Table of volume per atom and Poisson's ratio: crystals that contain iridium

We ran PET-OMat-S calculations in UPET for 12 crystals that contain iridium, and the table shows the resulting volume per atom and Poisson's ratio.

| crystal | structure | volume per atom (Å³) | Poisson's ratio |
|---|---|---|---|
| Sr3Ir2S7 | C2/m | 22.12 | 0.3873 |
| TiIrSi2 | Pmc2_1 | 14.37 | 0.3603 |
| Ag4PtIr3 | P-6m2 | 16.04 | 0.3501 |
| CoIrRuSi6 | Imm2 | 14.28 | 0.3386 |
| Ir2SiGe | P2_1/m | 15.32 | 0.3245 |
| Ni6PtIrSi8 | Pm | 12.91 | 0.3198 |
| Ni2Cu2Ir | R-3m | 12.18 | 0.3005 |
| HfCoIrSi2 | Cmme | 14.54 | 0.2985 |
| NiIrRu2 | P3m1 | 13.37 | 0.2930 |
| TaCo2Ir | P4/mmm | 13.13 | 0.2494 |
| Mn2CoIr | C2/m | 11.73 | 0.1234 |
| Fe2Ir7 | P-31m | 13.98 | 0.0205 |

Of all entries, Fe2Ir7 has the lowest Poisson's ratio and Sr3Ir2S7 the highest, at 0.0205 and 0.3873 respectively. Looking at volume per atom and Poisson's ratio side by side, most crystals with a larger volume per atom also show a higher Poisson's ratio. One exception is Fe2Ir7. Its volume per atom is larger than that of Ni2Cu2Ir (13.98 Å³ against 12.18 Å³), yet its Poisson's ratio is lower (0.0205 against 0.3005). Calculations of this kind do not show whether all of these crystals can actually be made, and some of them exist only on paper.